### Table of surface energy and mean nearest-neighbour distance for films with (101) faces

For 14 films with (101) faces we calculated surface energy and mean nearest-neighbour distance with PET-OMAD-S, using UPET, and collected the results in the table.

```
crystal        crystal structure    film  surface energy (J/m²)  mean nearest-neighbour distance (Å)
Sn(101)                 I4_1/amd  14.2 Å                    0.5                                2.930
InTe(101)                 I4/mcm  10.8 Å                    0.4                                2.896
TlSe(101)                 I4/mcm  10.3 Å                    0.3                                2.743
AlPt3(101)                I4/mcm   8.9 Å                    1.7                                2.679
BaRu2As2(101)             I4/mmm  11.8 Å                    1.3                                2.586
Ta2Si(101)                I4/mcm   5.8 Å                    2.7                                2.551
WSi2(101)                 I4/mmm   8.9 Å                    2.4                                2.547
TiCu(101)                 P4/nmm   8.3 Å                    2.3                                2.531
Al4CuRu(101)              P4/mmm  10.0 Å                    1.2                                2.459
YTi2S4I(101)              P4/mmm  12.4 Å                    0.3                                2.402
TlNi2Se2(101)             I4/mmm   7.3 Å                    0.4                                2.398
HfO2(101)               P4_2/nmc  11.7 Å                    1.2                                2.051
CaMoO4(101)               I4_1/a   9.5 Å                    0.6                                1.864
NiO(101)                P4_2/mmc   7.3 Å                    1.2                                1.820
```

For these crystals, the surface energy and the mean nearest-neighbour distance show no evident connection.